Crystals that contain cadmium, calculated elastic constant C11 and volume per atom

The table below lists the elastic constant C11 and volume per atom of 12 crystals that contain cadmium, calculated with PBE in GPAW.

| crystal | structure | C11 (GPa) | volume per atom (Å³) |
|---|---|---|---|
| Zn2CdTeSe2 | P3m1 | 79 | 27.454 |
| Al2CdSe4 | spinel | 81 | 23.474 |
| In2CdSe4 | spinel | 61 | 27.476 |
| CdCu | CsCl type | 99 | 16.314 |
| KCdCl3 | cubic perovskite | 56 | 28.798 |
| CdTe | wurtzite | 55 | 35.891 |
| MgCd3Te2Se2 | P3m1 | 58 | 32.278 |
| CdO | rock salt | 181 | 13.494 |
| CdPbSe2 | R-3m | 81 | 26.544 |
| Cd2HgS3 | P3m1 | 82 | 26.268 |
| CdSnS3 | R-3 | 109 | 22.862 |
| RbCdCl3 | cubic perovskite | 55 | 29.257 |

Crystals with a larger volume per atom generally had a lower elastic constant C11. MgCd3Te2Se2 and KCdCl3 went against this trend. MgCd3Te2Se2 had the larger volume per atom of the two (32.278 Å³ against 28.798 Å³), yet its elastic constant C11 was higher: 58 GPa against 56 GPa.